For 10 crystals of space group P-43m, the density of states near the Fermi level, volume per atom and band gap were calculated with PBEsol, using GPAW. The results are given in the following table.

| crystal | DOS within 0.2 eV of the Fermi level (states/eV per atom) | volume per atom (Å³) | band gap (eV) |
|---|---|---|---|
| Cu4SnN4 | 0.7 | 11.86 | 0.000 |
| Cu3SbSe4 | 0.6 | 19.92 | 0.000 |
| W4GeC3 | 0.5 | 14.98 | 0.000 |
| GeSn3Pb4 | 0.2 | 36.08 | 0.000 |
| Co4N | 1.1 | 10.10 | 0.000 |
| Mn4Se3S | 0.6 | 23.49 | 0.000 |
| Mn3ZnTe4 | 0.4 | 29.72 | 0.000 |
| Ta3SiGe4 | 0.7 | 23.89 | 0.000 |
| GaIn3Bi4 | 0.1 | 36.07 | 0.000 |
| TaSi3Ge4 | 0.5 | 22.61 | 0.000 |

In general, the volume per atom is smaller where the density of states near the Fermi level is higher. Compared with W4GeC3, Ta3SiGe4 has a higher density of states near the Fermi level, 0.7 states/eV per atom against 0.5 states/eV per atom. Its volume per atom, however, is larger: 23.89 Å³ against 14.98 Å³. Among these crystals the volume per atom is largest for GeSn3Pb4 (36.08 Å³) and smallest for Co4N (10.10 Å³).